Table of refractive index and elastic constant C44 for crystals of three elements

We ran PBE+D3(BJ) calculations in VASP 6.6.1 for 11 crystals of three elements. The table shows the resulting refractive index and elastic constant C44.

```
crystal	long-wavelength refractive index	C44 (GPa)
WTeS (P6_3mc)	3.851	28.61
Hf3SeS5 (P3m1)	3.138	12.45
BiSbI6 (R3)	2.679	6.04
Be2AsI (P3m1)	2.579	9.46
SnPb3I8 (P-3m1)	2.541	7.05
LaTeCl (P6_3mc)	2.525	21.24
Sb2I3Cl3 (P31m)	2.410	3.25
Cd2I3Cl (R-3m)	2.182	4.70
ZnSnBr6 (R3)	2.112	4.73
CdSnBr6 (R3)	2.069	4.58
CdGeCl6 (R3)	1.857	4.28
```

The highest refractive index in the table belongs to WTeS, at 3.851. The lowest belongs to CdGeCl6, at 1.857. In this table, refractive index and elastic constant C44 tend to rise together. BiSbI6 breaks the pattern when set beside LaTeCl. Its refractive index is higher (2.679 against 2.525). Its elastic constant C44, however, is lower (6.04 GPa against 21.24 GPa). The refractive index of SnPb3I8 (2.541) is close to that of LaTeCl (2.525). The elastic constant C44, however, is 7.05 GPa for SnPb3I8 and 21.24 GPa for LaTeCl.